This table covers 13 crystals that contain aluminium. Their volumes per atom were obtained from calculations with CHGNet 0.3.0 in the chgnet package. The column for mean atomic mass reflects only the formula of each crystal, not any calculated property.

| crystal | structure | mean atomic mass (u) | volume per atom (Å³) |
|---|---|---|---|
| Al7GaN8 | P3m1 | 23 | 10.75 |
| AlNiF5 | Immm | 26 | 11.72 |
| Al3BP4 | P-43m | 27 | 18.55 |
| Ga3AlN4 | P-43m | 37 | 11.41 |
| GaAlP2 | P3m1 | 40 | 20.86 |
| HfTi3AlN3 | P-3m1 | 49 | 12.07 |
| Al12SbAs9P2 | Pm | 49 | 23.38 |
| Al3InAs2P2 | Amm2 | 51 | 23.33 |
| AlIn3N4 | P3m1 | 53 | 14.67 |
| Al6CoCu4Ir | P2/m | 56 | 13.94 |
| Al5GaSb2As4 | P1 | 62 | 25.44 |
| AlGa3InSb5 | Pm | 96 | 31.16 |
| Gd3AlC | Pm-3m | 102 | 24.25 |

In most pairs of crystals, the one whose volume per atom is larger also has the higher mean atomic mass. Take Al12SbAs9P2 and Al6CoCu4Ir. The volume per atom of Al12SbAs9P2 is larger, 23.38 Å³ against 13.94 Å³, but its mean atomic mass, 49 u, is lower than that of Al6CoCu4Ir, 56 u.